For 8 crystals with the zinc-blende structure we calculated the band gap and lattice parameter a with PBE+D3(BJ) in GPAW, and the table collects the results. The mean atomic mass is just the formula's atomic masses averaged, so it is not an output of the calculations.

```
crystal  band gap (eV)  mean atomic mass (u)  a (Å)
ZrCl             0.000                    63   5.70
GaAs             0.394                    72   5.70
AlAs             1.444                    51   5.67
HgS              0.000                   116   5.93
InAs             0.000                    95   6.10
CuBr             0.493                    72   5.65
BAs              1.179                    43   4.77
InBi             0.000                   162   6.74
```

If you sort by mean atomic mass, the lattice parameter a tends to climb along with it. It is a tendency, not a strict rule. Not every pair fits. For CuBr the mean atomic mass is 72 u and for ZrCl it is 63 u, so CuBr is ahead there. Its lattice parameter a, however, is smaller: 5.65 Å for CuBr, 5.70 Å for ZrCl. In the series BAs 4.77 Å, AlAs 5.67 Å, GaAs 5.70 Å, InAs 6.10 Å we swap one element for the next one down its group, and each swap raises the lattice parameter a.